## Computed density of states near the Fermi level and maximum atomic spin moment for crystals of three elements

For 7 crystals of three elements, the density of states near the Fermi level and maximum atomic spin moment were calculated with revTPSS using VASP, and the results are collected below. Crystal structures were taken from earlier r2SCAN relaxations. The mean atomic mass is taken from the formulas. It is not an output of the calculations.

| crystal | structure | DOS within 0.2 eV of the Fermi level (states/eV per atom) | mean atomic mass (u) | max. spin moment of an atom (μB) |
|---|---|---|---|---|
| MnPtSb | P4_2/mmc | 0.449 | 123.93 | 4.128 |
| CuRu2Sn | Heusler | 1.212 | 96.10 | 0.516 |
| Co2NiPt | Pmmm | 0.951 | 92.91 | 1.847 |
| Fe3Co2Pt | P-3m1 | 1.096 | 80.08 | 2.911 |
| Fe3Co2Pd | P-3m1 | 1.075 | 65.30 | 2.895 |
| Fe3Co2Ni | P-3m1 | 1.212 | 57.35 | 2.817 |
| NbCrO4 | I-4m2 | 0.073 | 34.82 | 2.784 |

The table shows no clear relation between maximum atomic spin moment and density of states near the Fermi level. Along Fe3Co2Ni 2.817 μB, Fe3Co2Pd 2.895 μB, Fe3Co2Pt 2.911 μB, where one element moves down its group, each step brings a rise in maximum atomic spin moment.